The table lists the density of states near the Fermi level and defect formation energy of 7 carbon interstitials, calculated with PBE in VASP.

```
crystal  crystal structure                                                                   defect  DOS within 0.4 eV of the Fermi level (states/eV per atom)  defect formation energy (eV)
ZrNb3C4               R-3m                                         C interstitial, cell of 33 atoms                                                        0.3                           4.3
Zr3HfN4             I4/mmm                                         C interstitial, cell of 33 atoms                                                        0.3                           4.2
TaW3N4                Amm2                                         C interstitial, cell of 25 atoms                                                        0.4                           3.7
Au3Pd           Cu3Au type                                         C interstitial, cell of 33 atoms                                                        0.3                           2.8
AlPtMo6               Pm-3                                         C interstitial, cell of 33 atoms                                                        0.6                           2.2
Li                     bcc                                         C interstitial, cell of 55 atoms                                                        0.5                           1.5
NbRu6Mo             P4/mmm  C interstitial, +2% biaxial strain in the (001) plane, cell of 33 atoms                                                        0.9                          −1.0
```

Crystals with a higher defect formation energy tend to have a lower density of states near the Fermi level. The tendency does not hold for the C interstitial in TaW3N4 and the C interstitial in Au3Pd. Although the C interstitial in TaW3N4 has a higher defect formation energy, 3.7 eV compared with 2.8 eV, its density of states near the Fermi level of 0.4 states/eV per atom is higher than the 0.3 states/eV per atom of the C interstitial in Au3Pd. We consider neutral defects only. Their energies are computed for atoms exchanged with the pure elements.